I calculated the lattice parameter a and density of 12 crystals with the antifluorite structure with SevenNet-l3i5, using SevenNet, and the values are collected in the table below. The mean atomic mass is not something I calculated. It follows directly from the formula.

| crystal | a (Å) | mean atomic mass (u) | density (g/cm³) |
|---|---|---|---|
| In2Pt | 6.4837 | 142 | 10.3 |
| Ir2P | 5.5952 | 138 | 15.8 |
| Rb2Te | 8.6050 | 100 | 3.1 |
| Cu2Te | 6.1462 | 85 | 7.3 |
| Al2Au | 6.0628 | 84 | 7.5 |
| Al2Pt | 5.9457 | 83 | 7.9 |
| Rh2P | 5.5625 | 79 | 9.1 |
| Cu2Se | 5.8104 | 69 | 7.0 |
| Mg2Sn | 6.8132 | 56 | 3.5 |
| Cu2S | 5.5523 | 53 | 6.2 |
| Co2Si | 5.2488 | 49 | 6.7 |
| Fe2P | 5.2423 | 48 | 6.6 |

Where the mean atomic mass is higher, the lattice parameter a is mostly larger as well. Ir2P and Mg2Sn don't fit the trend. Although Ir2P has the higher mean atomic mass (138 u versus 56 u), its lattice parameter a is smaller: 5.5952 Å against 6.8132 Å. The lattice parameter a goes up with each heavier member of the group: Cu2S 5.5523 Å, Cu2Se 5.8104 Å, Cu2Te 6.1462 Å. Of all the crystals here, Rb2Te has the largest lattice parameter a, 8.6050 Å, and Fe2P the smallest lattice parameter a, 5.2423 Å. Among the 3 crystals that contain phosphorus, the mean lattice parameter a is 5.4667 Å, compared with 6.2965 Å for the remaining ones.